Calculations with LDA, run in VASP 6.6.1, gave the minimum optical phonon frequency, formation energy and maximum zone-centre phonon frequency without LO shift of 6 crystals that contain carbon, which are listed in the table.

| crystal | structure | min. optical phonon at Γ (cm⁻¹) | formation energy (eV/atom) | max. phonon at Γ, no LO shift (cm⁻¹) |
|---|---|---|---|---|
| Ta4GeC3 | P-43m | 95.92 | 0.1848 | 700.2 |
| Si4SnC5 | R3m | 100.63 | 0.0526 | 931.3 |
| Si7GeC8 | P3m1 | 97.62 | -0.1797 | 941.2 |
| HfAg3C | Pm-3m | -33.67 | 0.8768 | 480.9 |
| Si2Ge3C | I-4m2 | 87.40 | 0.3881 | 547.1 |
| Al2CS | P3m1 | 145.82 | -0.5107 | 742.3 |

Of the crystals in the table, HfAg3C had the highest formation energy, at 0.8768 eV/atom, and Al2CS the lowest formation energy, at -0.5107 eV/atom. The formation energy and the minimum optical phonon frequency mostly ran in opposite directions: crystals with a higher formation energy generally showed a lower minimum optical phonon frequency. Comparing Si4SnC5 with Si7GeC8 went against the tendency: the formation energy of Si4SnC5 was higher (0.0526 eV/atom against -0.1797 eV/atom), yet its minimum optical phonon frequency was higher (100.63 cm⁻¹ against 97.62 cm⁻¹).

A negative number in the phonon table denoted an imaginary frequency. We read each such case as a sign that the structure was unstable in this form.